For 12 point defects in crystals that contain oxygen we calculated the defect formation energy, maximum shift of a host atom and outward shift of the neighbours with SevenNet-0, using SevenNet, and the results are collected in the table below.

```
crystal,crystal structure,defect,defect formation energy (eV),max. shift of a host atom (Å),mean outward shift of neighbours (Å)
Y2TaNbO8,C2,"Y vacancy (site 2 of 2), cell of 23 atoms",14.191,0.388,0.20
Be4TeO7,F-43m,"Te vacancy, cell of 47 atoms",13.742,0.030,0.00
ScAlCdO4,R3m,"Cd-on-Sc antisite, cell of 28 atoms",7.240,0.165,0.14
MgZnO2,Pmc2_1,"O vacancy (site 1 of 2), cell of 31 atoms",5.457,0.313,-0.13
Al2GaInO6,R3,"O vacancy (3-fold site), cell of 39 atoms",5.015,0.425,0.01
SiGeO4,Cmmm,"O vacancy (next to 2 Ge and 1 Si), cell of 47 atoms",4.619,0.246,0.00
Mg3Zn5O8,Pm,"O vacancy (site 4 of 8), cell of 31 atoms",4.596,0.224,-0.17
Si3GeO8,P2/m,"O vacancy (site 2 of 4), cell of 47 atoms",4.405,0.220,-0.01
Al2O3,Pbcn,"Al vacancy, cell of 39 atoms",3.074,0.231,0.17
CaIrO3,Cmcm,"O vacancy (5-fold site), cell of 29 atoms",2.915,0.177,0.10
NbO2,I4_1/a,"Nb vacancy, cell of 23 atoms",2.533,0.400,0.15
Mg2Zn2CdO5,R3m,"Cd-on-Zn antisite (site 1 of 2), cell of 30 atoms",0.987,0.179,0.17
```

The largest maximum shift of a host atom in the table belongs to the O vacancy in Al2GaInO6, at 0.425 Å, while the Te vacancy in Be4TeO7 has the smallest, at 0.030 Å. Sorting the crystals by maximum shift of a host atom gives no clear ordering of the outward shift of the neighbours. Although the maximum shift of a host atom is almost identical for the O vacancy in Mg3Zn5O8 (0.224 Å) and the O vacancy in Si3GeO8 (0.220 Å), the outward shift of the neighbours is -0.17 Å for the former and -0.01 Å for the latter.

The defects here carry no charge, and their energies assume exchange of atoms with the pure elements.